## Mean nearest-neighbour distance, Fermi velocity, net spin moment per atom and maximum zone-centre phonon frequency without LO shift calculated for crystals that contain manganese

Calculated values of the mean nearest-neighbour distance, Fermi velocity, net spin moment per atom and maximum zone-centre phonon frequency without LO shift for 10 crystals that contain manganese are summarized below. The calculations used PBEsol as implemented in Quantum ESPRESSO.

```json
[
  {"crystal": "MgMn (CsCl type)", "mean nearest-neighbour distance (Å)": 2.7713, "mean Fermi velocity (×10⁵ m/s)": 3.777, "net moment per atom (μB)": 1.707, "max. phonon at Γ, no LO shift (cm⁻¹)": 282},
  {"crystal": "MnInAgPd (F-43m)", "mean nearest-neighbour distance (Å)": 2.7684, "mean Fermi velocity (×10⁵ m/s)": 6.712, "net moment per atom (μB)": 1.010, "max. phonon at Γ, no LO shift (cm⁻¹)": 179},
  {"crystal": "MnAu2 (I4/mmm)", "mean nearest-neighbour distance (Å)": 2.7356, "mean Fermi velocity (×10⁵ m/s)": 8.133, "net moment per atom (μB)": 1.327, "max. phonon at Γ, no LO shift (cm⁻¹)": 191},
  {"crystal": "MnAl3 (Cu3Au type)", "mean nearest-neighbour distance (Å)": 2.6975, "mean Fermi velocity (×10⁵ m/s)": 4.215, "net moment per atom (μB)": 0.500, "max. phonon at Γ, no LO shift (cm⁻¹)": 383},
  {"crystal": "MnRh2Sn (Heusler)", "mean nearest-neighbour distance (Å)": 2.6870, "mean Fermi velocity (×10⁵ m/s)": 4.147, "net moment per atom (μB)": 1.175, "max. phonon at Γ, no LO shift (cm⁻¹)": 216},
  {"crystal": "MnPtSb (half-Heusler)", "mean nearest-neighbour distance (Å)": 2.6586, "mean Fermi velocity (×10⁵ m/s)": 7.645, "net moment per atom (μB)": 1.337, "max. phonon at Γ, no LO shift (cm⁻¹)": 181},
  {"crystal": "MnZn3 (Cu3Au type)", "mean nearest-neighbour distance (Å)": 2.6357, "mean Fermi velocity (×10⁵ m/s)": 4.917, "net moment per atom (μB)": 0.600, "max. phonon at Γ, no LO shift (cm⁻¹)": 247},
  {"crystal": "LiMn (CsCl type)", "mean nearest-neighbour distance (Å)": 2.6220, "mean Fermi velocity (×10⁵ m/s)": 2.408, "net moment per atom (μB)": 1.818, "max. phonon at Γ, no LO shift (cm⁻¹)": 411},
  {"crystal": "MnRh2Ge (Heusler)", "mean nearest-neighbour distance (Å)": 2.5961, "mean Fermi velocity (×10⁵ m/s)": 3.832, "net moment per atom (μB)": 1.169, "max. phonon at Γ, no LO shift (cm⁻¹)": 248},
  {"crystal": "MnCoS (half-Heusler)", "mean nearest-neighbour distance (Å)": 2.3147, "mean Fermi velocity (×10⁵ m/s)": 2.479, "net moment per atom (μB)": 1.333, "max. phonon at Γ, no LO shift (cm⁻¹)": 283}
]
```

The values of the Fermi velocity span a range between LiMn, at 2.408 ×10⁵ m/s, and MnAu2, at 8.133 ×10⁵ m/s. Crystals with a higher Fermi velocity tend to have a lower maximum zone-centre phonon frequency without LO shift, although the trend is not strict. MnAu2 runs against this trend. Its Fermi velocity is higher than that of MnInAgPd (8.133 ×10⁵ m/s against 6.712 ×10⁵ m/s), yet its maximum zone-centre phonon frequency without LO shift is higher (191 cm⁻¹ against 179 cm⁻¹). One more departure from the trend concerns MnAl3 and MgMn, where the crystal with the higher Fermi velocity, MnAl3 at 4.215 ×10⁵ m/s against 3.777 ×10⁵ m/s, does not have the expected maximum zone-centre phonon frequency without LO shift: its value of 383 cm⁻¹ is higher than the 282 cm⁻¹ found for MgMn. For MnAl3 and MnRh2Sn, the Fermi velocity is nearly the same, 4.215 ×10⁵ m/s and 4.147 ×10⁵ m/s, whereas the maximum zone-centre phonon frequency without LO shift differs clearly, 383 cm⁻¹ compared with 216 cm⁻¹.